**Crystals that contain vanadium and their shear modulus, mean nearest-neighbour distance and longitudinal speed of sound**

This table holds the shear modulus, mean nearest-neighbour distance and longitudinal speed of sound of 8 crystals that contain vanadium. The numbers come from SevenNet-0 calculations run in SevenNet 0.13.0. Note the difference: the mean atomic mass is not computed. It is fixed by the formula.

```json
[
  {"crystal": "Na2V3Cl8", "structure": "R-3m", "shear modulus (GPa)": 7.3, "mean nearest-neighbour distance (Å)": 2.5547, "longitudinal speed of sound (km/s)": 3.53, "mean atomic mass (u)": 37},
  {"crystal": "ZrV2", "structure": "cubic Laves", "shear modulus (GPa)": 2.3, "mean nearest-neighbour distance (Å)": 2.7518, "longitudinal speed of sound (km/s)": 4.68, "mean atomic mass (u)": 64},
  {"crystal": "V2ZnCdO7", "structure": "C2", "shear modulus (GPa)": 14.8, "mean nearest-neighbour distance (Å)": 1.8154, "longitudinal speed of sound (km/s)": 5.07, "mean atomic mass (u)": 36},
  {"crystal": "V10Si3Sn3", "structure": "P-62m", "shear modulus (GPa)": 48.3, "mean nearest-neighbour distance (Å)": 2.4687, "longitudinal speed of sound (km/s)": 5.68, "mean atomic mass (u)": 59},
  {"crystal": "Li2V3MnO8", "structure": "R3m", "shear modulus (GPa)": 24.6, "mean nearest-neighbour distance (Å)": 1.9773, "longitudinal speed of sound (km/s)": 6.02, "mean atomic mass (u)": 25},
  {"crystal": "Zr2VCN2", "structure": "P-3m1", "shear modulus (GPa)": 53.7, "mean nearest-neighbour distance (Å)": 2.2303, "longitudinal speed of sound (km/s)": 7.20, "mean atomic mass (u)": 46},
  {"crystal": "TiVO4", "structure": "C2/c", "shear modulus (GPa)": 52.4, "mean nearest-neighbour distance (Å)": 1.9258, "longitudinal speed of sound (km/s)": 7.65, "mean atomic mass (u)": 27},
  {"crystal": "Ti2VCN2", "structure": "P-3m1", "shear modulus (GPa)": 100.8, "mean nearest-neighbour distance (Å)": 2.1090, "longitudinal speed of sound (km/s)": 8.83, "mean atomic mass (u)": 31}
]
```

Ti2VCN2 has the highest longitudinal speed of sound in the table, with 8.83 km/s. Na2V3Cl8 has the lowest longitudinal speed of sound, with 3.53 km/s. Compare the shear modulus and longitudinal speed of sound columns. Mostly, where the shear modulus is higher, the longitudinal speed of sound is higher too. The trend is not strict. For Na2V3Cl8 the shear modulus is 7.3 GPa, for ZrV2 it is 2.3 GPa. So Na2V3Cl8 has the higher shear modulus. But the longitudinal speed of sound of Na2V3Cl8 (3.53 km/s) is lower than that of ZrV2 (4.68 km/s).

Whether all of these crystals can be made is not clear from these calculations. Some of them exist only on paper.